# Exercise: electron affinity, minimum direct gap and ionisation energy for a set of films that contain zinc

Here 8 films that contain zinc are set out with their electron affinity, minimum direct gap and ionisation energy. None of these figures is measured: each was computed with HSE06@PBE in GPAW. It should be borne in mind that the atomic positions and cell shapes come from a prior relaxation with PBEsol.

| crystal | crystal structure | film | electron affinity (eV) | minimum direct gap (eV) | ionisation energy (eV) |
|---|---|---|---|---|---|
| ZnF2(110) | rutile | 6.7 Å | 4.62 | 5.83 | 10.451 |
| ZnCl2(010) | Pna2_1 | 15.6 Å | 3.54 | 5.11 | 8.649 |
| ZnSiO3(100) | C2/m | 11.8 Å | 4.47 | 3.31 | 7.785 |
| ZnBeO2(110) | I-42d | 4.5 Å | 3.17 | 4.67 | 7.728 |
| ZnO(110) | zinc blende | 6.4 Å | 4.50 | 3.01 | 7.512 |
| MgZn2HgS4(11-20) | P3m1 | 5.9 Å | 3.56 | 3.24 | 6.793 |
| CdZnS2(11-20) | R3m | 7.9 Å | 3.73 | 3.04 | 6.776 |
| ZnCdHgTe3(100) | Imm2 | 6.7 Å | 3.58 | 1.87 | 5.455 |

The minimum direct gap and the ionisation energy broadly rise together: the crystals with a larger minimum direct gap are, for the most part, those with a higher ionisation energy. Compare ZnBeO2(110) with ZnSiO3(100): ZnBeO2(110) has the larger minimum direct gap, 4.67 eV as against 3.31 eV, and yet its ionisation energy (7.728 eV) is lower than that of ZnSiO3(100) (7.785 eV). No crystal in the table exceeds the minimum direct gap of ZnF2(110), which is 5.83 eV, and none falls below that of ZnCdHgTe3(100), which is 1.87 eV.